# Calculated minimum direct gaps of crystals of three elements

The table below lists the minimum direct gaps of 10 crystals of three elements, which I calculated with revPBE in VASP. The geometries used here come from an earlier relaxation with PBEsol, which is a different method. One column differs from the others: the mean atomic mass is given by the formula, not by the calculations.

```
crystal    structure  minimum direct gap (eV)  mean atomic mass (u)
ZnAl2O4       spinel                    4.153                    26
Sc2ZnO4       spinel                    3.129                    31
Al2AsP            Pm                    1.431                    40
K2TeCl6        Fm-3m                    2.759                    46
ScTaO4        Cmc2_1                    3.506                    48
LaNbO4         P-4m2                    2.092                    49
NaCuSe        P4/nmm                    0.210                    55
GaAlAs2           Cm                    1.059                    62
Ga3Sb2P         Imm2                    0.241                    81
Rb2Pd3Se4       Fddd                    1.047                    90
```

If we sort the table by minimum direct gap, NaCuSe comes at one end with 0.210 eV and ZnAl2O4 at the other with 4.153 eV. On the whole, crystals with a higher mean atomic mass have a smaller minimum direct gap, though the rule is not strict. Not every pair fits. For ScTaO4 and Al2AsP the mean atomic mass is 48 u and 40 u, the minimum direct gap 3.506 eV and 1.431 eV, so ScTaO4 has the larger minimum direct gap in spite of its higher mean atomic mass. Splitting the table into the 4 crystals that contain oxygen and the rest, I find mean values of minimum direct gap of 3.220 eV and 1.125 eV.